## Comparing linear thermal expansion coefficient at 300 K, longitudinal speed of sound and elastic constant C11 across crystals that contain calcium

This table gives calculated linear thermal expansion coefficient at 300 K, longitudinal speed of sound and elastic constant C11 for 11 crystals that contain calcium. All values come from PET-OMAD-S calculations that we run in UPET 0.3.1.

\begin{tabular}{lrrrr}
\hline
crystal & structure & linear thermal expansion at 300 K (×10⁻⁶/K) & longitudinal speed of sound (km/s) & C11 (GPa) \\
\hline
CaPb3 & Cu3Au type & 24 & 2.52 & 53 \\
Ca2Bi & I4/mmm & 19 & 3.57 & 58 \\
Ca2AsI & R-3m & 24 & 3.77 & 65 \\
Ca3TlN & Pm-3m & 12 & 4.35 & 85 \\
Ca2Sb & I4/mmm & 17 & 4.41 & 65 \\
CaCl2 & fluorite & 27 & 4.95 & 92 \\
CaPd2Si2 & I4/mmm & 15 & 5.22 & 159 \\
CaSi2 & CdI2 type & 13 & 6.01 & 122 \\
Ca2ZnN2 & I4/mmm & 10 & 6.16 & 143 \\
CaSi2 & R-3m & 9 & 7.06 & 125 \\
CaTiO3 & R-3 & 8 & 7.70 & 265 \\
\hline
\end{tabular}

Most crystals follow one pattern here: the higher the elastic constant C11, the higher the longitudinal speed of sound. The trend breaks for CaPd2Si2 and CaSi2 (R-3m). Although the elastic constant C11 of CaPd2Si2 is higher (159 GPa, compared with 125 GPa for CaSi2 (R-3m)), the longitudinal speed of sound of CaPd2Si2 is lower (5.22 km/s, compared with 7.06 km/s).